**Results for crystals that contain copper: mean nearest-neighbour distance, Young's modulus, minimum optical phonon frequency and maximum zone-centre phonon frequency without LO shift**

This table holds calculated mean nearest-neighbour distance, Young's modulus, minimum optical phonon frequency and maximum zone-centre phonon frequency without LO shift for 9 crystals that contain copper, obtained with PET-OMat-S in UPET.

| crystal | mean nearest-neighbour distance (Å) | Young's modulus (GPa) | min. optical phonon at Γ (cm⁻¹) | max. phonon at Γ, no LO shift (cm⁻¹) |
|---|---|---|---|---|
| CuAgHgGeTe4 (Ama2) | 2.6450 | 29 | 19.94 | 179.3 |
| CuGeTeS (R3m) | 2.6207 | 49 | 55.54 | 219.6 |
| BaGa4Cu3 (P4/mmm) | 2.6652 | 58 | 66.58 | 188.6 |
| Al5Ni3Cu2 (P4/mmm) | 2.5105 | 158 | 88.23 | 351.8 |
| Al3Co2Cu (C2/m) | 2.4827 | 160 | 116.53 | 363.0 |
| NbAlCu2 (P4/mmm) | 2.5921 | 168 | 149.04 | 282.7 |
| ZrCu2Si2 (I4/mmm) | 2.4354 | 181 | 146.24 | 509.2 |
| Al8Co3Cu3Rh2 (Pmm2) | 2.5169 | 194 | 90.93 | 384.0 |
| CoCuRhMo (I-4m2) | 2.6024 | 205 | 145.17 | 240.2 |

ZrCu2Si2 had the highest maximum zone-centre phonon frequency without LO shift, 509.2 cm⁻¹, and CuAgHgGeTe4 the lowest, 179.3 cm⁻¹. Crystals with a larger mean nearest-neighbour distance mostly had a lower maximum zone-centre phonon frequency without LO shift. One exception was BaGa4Cu3: its mean nearest-neighbour distance was larger than that of CuAgHgGeTe4 (2.6652 Å against 2.6450 Å), yet its maximum zone-centre phonon frequency without LO shift was higher (188.6 cm⁻¹ against 179.3 cm⁻¹). These results did not establish that all the crystals can be made, and some of them exist only on paper.